The following table collects the calculated density and volume per atom of 12 crystals that contain oxygen. The calculations were carried out in the unnamed code at the r2SCAN level. Unlike the other columns, the mean atomic mass is obtained from the formula and not from calculation.

```
crystal                    density (g/cm³)  volume per atom (Å³)  mean atomic mass (u)
TiO (P-62m)                           5.17                10.257                    32
CaGeO3 (cubic perovskite)             5.13                10.402                    32
VO2 (Pnma)                            4.35                10.547                    28
ZrTiO4 (Pmmm)                         4.81                11.688                    34
NaNbO3 (R3c)                          4.55                11.971                    33
TaAgO3 (cubic perovskite)             9.02                12.398                    67
BaSrTi2O6 (Pmm2)                      5.55                12.469                    42
CeO2 (fluorite)                       7.11                13.396                    57
Ta2O5 (Pmmn)                          7.59                13.811                    63
Ba2ZrSnO6 (Fm-3m)                     6.67                14.458                    58
InAgSO (P2/m)                         6.37                17.655                    68
Cu2O (Fd-3m)                          3.24                24.468                    48
```

With respect to the volume per atom, the extremes are Cu2O at 24.468 Å³ and TiO at 10.257 Å³. Crystals with a larger volume per atom tend to have a higher mean atomic mass as well. Of Cu2O and TaAgO3, it is Cu2O that has the larger volume per atom (24.468 Å³, against 12.398 Å³ for TaAgO3). Its mean atomic mass, however, is lower: 48 u against 67 u.